### Results for crystals of three elements: band gap and effective electron mass

We calculate the band gap and effective electron mass of 14 crystals of three elements with MVS, using VASP 6.6.1, and collect the results in the table below. The crystal structures stem from an earlier relaxation with HSE06. The formula fixes the mean atomic mass, so this column is not a calculated result.

```
crystal	band gap (eV)	mean atomic mass (u)	electron mass (mₑ)
AlAuTe2 (I-42d)	1.90	120	0.160
Zn2TeSe (P-4m2)	2.51	84	0.176
LuBiO4 (I4_1/a)	1.82	75	0.323
AlAuS2 (I-42d)	1.90	72	0.236
Zn2SeS (P-4m2)	2.88	60	0.194
Zn2SeO (P-4m2)	1.36	56	0.175
GeSnS4 (I-4)	3.34	53	0.513
GaAgO2 (R-3m)	1.34	52	0.368
RbNbO3 (R3m)	3.36	45	1.398
Al3InP4 (Amm2)	1.93	40	0.330
KNbO3 (R3m)	3.05	36	0.888
MgSiP2 (I-42d)	1.82	29	0.342
Be8S7O (Imm2)	3.47	20	0.635
Be4SO3 (Imma)	5.11	15	0.547
```

Crystals with a higher mean atomic mass mostly have a smaller effective electron mass. A case that does not fit is the comparison of LuBiO4 (mean atomic mass 75 u, effective electron mass 0.323 mₑ) with Zn2SeO (mean atomic mass 56 u, effective electron mass 0.175 mₑ), where the higher mean atomic mass is accompanied by a larger effective electron mass. A further exception appears for GeSnS4 and Al3InP4. Although GeSnS4 has the higher mean atomic mass, with 53 u against 40 u for Al3InP4, the calculation gives GeSnS4 an effective electron mass of 0.513 mₑ, which is larger than the 0.330 mₑ of Al3InP4. Averaging over the 7 crystals that contain oxygen, we obtain an effective electron mass of 0.619 mₑ. The remaining crystals average 0.279 mₑ.